# Data on net spin moment per atom and volume per atom for elemental crystals

For 7 elemental crystals, the table reports net spin moment per atom and volume per atom. All entries come from LDA calculations run in Quantum ESPRESSO.

```
crystal	structure	net moment per atom (μB)	volume per atom (Å³)
Rh	bcc	0.0	13.65
Fe	bcc	2.0	10.43
Co	bcc	1.7	10.19
Ni	P6_3/mmc	0.6	10.03
Ni	bcc	0.4	10.03
Co	hcp	1.6	10.00
Fe	fcc	0.0	9.60
```

Here, volume per atom and net spin moment per atom show no consistent connection. Similar volume per atom need not mean similar net spin moment per atom: Co (bcc) (10.19 Å³, 1.7 μB) and Ni (P6_3/mmc) (10.03 Å³, 0.6 μB) show this. LDA usually gives volumes slightly smaller than measured, and so densities slightly too high.